### Crystals that contain oxygen compared by effective hole mass and band gap

Below are calculated values of effective hole mass and band gap for 6 crystals that contain oxygen. The calculations used revPBE in Quantum ESPRESSO 7.5. Before these calculations, each structure had been relaxed with r2SCAN. The column of mean atomic mass comes from the formula, not from the calculations.

| crystal | structure | hole mass (mₑ) | band gap (eV) | mean atomic mass (u) |
|---|---|---|---|---|
| NaLaZr2O6 | Amm2 | 1.518 | 3.48 | 44.0 |
| Na3SbO4 | I-43m | 2.279 | 2.46 | 31.8 |
| SiGeSn2O8 | Immm | 1.411 | 1.68 | 38.8 |
| YNbO4 | P-4m2 | 1.425 | 1.73 | 41.0 |
| ScNbO4 | P-4m2 | 1.335 | 1.92 | 33.6 |
| SnSiO4 | P2_1/c | 1.472 | 2.31 | 35.1 |

The largest effective hole mass here is 2.279 mₑ, for Na3SbO4. The smallest is 1.335 mₑ, for ScNbO4. The band gap and the effective hole mass tend to rise together. Some crystals do not follow this. Compare NaLaZr2O6 with Na3SbO4. The band gap of NaLaZr2O6 is larger, at 3.48 eV versus 2.46 eV. Its effective hole mass, at 1.518 mₑ versus 2.279 mₑ, is smaller all the same.